Results for films that contain oxygen: ionisation energy and band gap

This table gives calculated values of the ionisation energy and band gap for 8 films that contain oxygen. All calculations were carried out with PBEsol in VASP 6.6.1.

```
crystal           crystal structure                     film  ionisation energy (eV)  band gap (eV)
ZrSiO4(001)                  I4_1/a                    7.8 Å                     7.5          4.179
HfMoO5(100)                  Pmn2_1                    9.6 Å                     7.0          1.513
Ga2O3(0001)                    R-3c                   13.5 Å                     6.9          2.785
TiSiO4(100)                  Pmn2_1                    8.4 Å                     6.2          2.216
TaAgO3(11-20)                  R-3c                    5.5 Å                     5.6          2.190
AlInCu2O4(11-20)               R-3m                    4.6 Å                     4.6          0.382
ScAl5O9(0001)                     –  13 Å, Sc at the surface                     2.9          1.882
CsCuO(100)                     Cmcm                    8.9 Å                     2.4          0.752
```

The largest band gap here is that of ZrSiO4(001), 4.179 eV, and the smallest is found for AlInCu2O4(11-20), 0.382 eV. If the crystals are compared in pairs, the one with the larger band gap usually also has the higher ionisation energy. TiSiO4(100) and HfMoO5(100) go against this tendency. The band gap is larger for TiSiO4(100) (2.216 eV) than for HfMoO5(100) (1.513 eV), whereas the ionisation energy of TiSiO4(100), 6.2 eV, is lower than that of HfMoO5(100), 7.0 eV.